### Calculated minimum optical phonon frequency, maximum zone-centre phonon frequency without LO shift, volume per atom and formation energy of crystals of space group R-3c

Calculations with MACE-MPA-0, run in MACE 0.3.16, supply the minimum optical phonon frequency, maximum zone-centre phonon frequency without LO shift, volume per atom and formation energy of the 9 crystals of space group R-3c in the table.

| crystal | min. optical phonon at Γ (cm⁻¹) | max. phonon at Γ, no LO shift (cm⁻¹) | volume per atom (Å³) | formation energy (eV/atom) |
|---|---|---|---|---|
| CdPbO3 | -162.4 | 530 | 15.002 | -0.91 |
| AlInSe3 | -75.0 | 259 | 23.478 | -0.53 |
| YGaO3 | -106.1 | 684 | 11.375 | -2.79 |
| CdGeO3 | 35.6 | 674 | 10.763 | -1.48 |
| Zn3AgSbO6 | -86.6 | 677 | 12.980 | -1.21 |
| NbCu5 | 59.4 | 223 | 13.278 | 0.15 |
| AlInS3 | -79.8 | 352 | 19.691 | -0.67 |
| ZnCO3 | 140.9 | 1362 | 9.872 | -1.58 |
| AlInO3 | -147.2 | 667 | 10.255 | -2.35 |

A higher maximum zone-centre phonon frequency without LO shift usually goes with a lower formation energy, although the trend is not strict. Zn3AgSbO6 and AlInO3 run against this trend: Zn3AgSbO6 has the higher maximum zone-centre phonon frequency without LO shift (677 cm⁻¹ against 667 cm⁻¹), yet its formation energy is higher, -1.21 eV/atom against -2.35 eV/atom. The maximum zone-centre phonon frequency without LO shift drops step by step as one element descends its group: AlInO3 667 cm⁻¹, AlInS3 352 cm⁻¹, AlInSe3 259 cm⁻¹. The maximum zone-centre phonon frequency without LO shift hardly separates YGaO3 from CdGeO3, at 684 cm⁻¹ and 674 cm⁻¹, while the formation energy does, at -2.79 eV/atom and -1.48 eV/atom. The 6 crystals that contain oxygen have a mean maximum zone-centre phonon frequency without LO shift of 766 cm⁻¹, the others one of 278 cm⁻¹. A minus sign in the phonon frequencies of this table indicates an imaginary frequency, which means the structure is not stable in this form.